The values of density and volume per atom below were calculated, not measured. They cover 11 crystals that contain phosphorus and were obtained with PET-OMat-S in UPET.

```
crystal              density (g/cm³)  volume per atom (Å³)
Ba3CaP2O (P4/mmm)               3.62                  34.8
Rb2P3 (Fmmm)                    2.62                  33.5
Ca2SnPBr3 (P4/mmm)              3.72                  30.0
In4BSb2P3 (R3m)                 4.95                  27.0
AlGaIn2As2P2 (Pmm2)             4.48                  24.9
Al5GaAs5P (Pm)                  3.66                  23.1
Ga3InP4 (P-43m)                 4.19                  22.2
Al3InP4 (P-43m)                 3.00                  22.1
Mg3Hg3As2P (P-6)                7.25                  21.8
Ta2AsP (Imm2)                  11.60                  16.7
SrCo2P2 (I4/mmm)                5.36                  16.6
```

Sorting by the volume per atom roughly sorts the crystals by the density in reverse. One exception involves In4BSb2P3 and Al3InP4. Of the two, In4BSb2P3 has the larger volume per atom, 27.0 Å³ to 22.1 Å³. Its density, at 4.95 g/cm³, is higher than the 3.00 g/cm³ of Al3InP4.

The volume per atom is larger for In4BSb2P3 than for Al3InP4. Yet In4BSb2P3 is the denser of the two. The reason is the mean atomic mass, 80.7 u for In4BSb2P3 against 40.0 u for Al3InP4. Since density is mass over volume per atom, this explains it. Consider Ta2AsP and SrCo2P2. Their volume per atom is almost equal, at 16.7 Å³ and 16.6 Å³. Their density is not, at 11.60 g/cm³ and 5.36 g/cm³.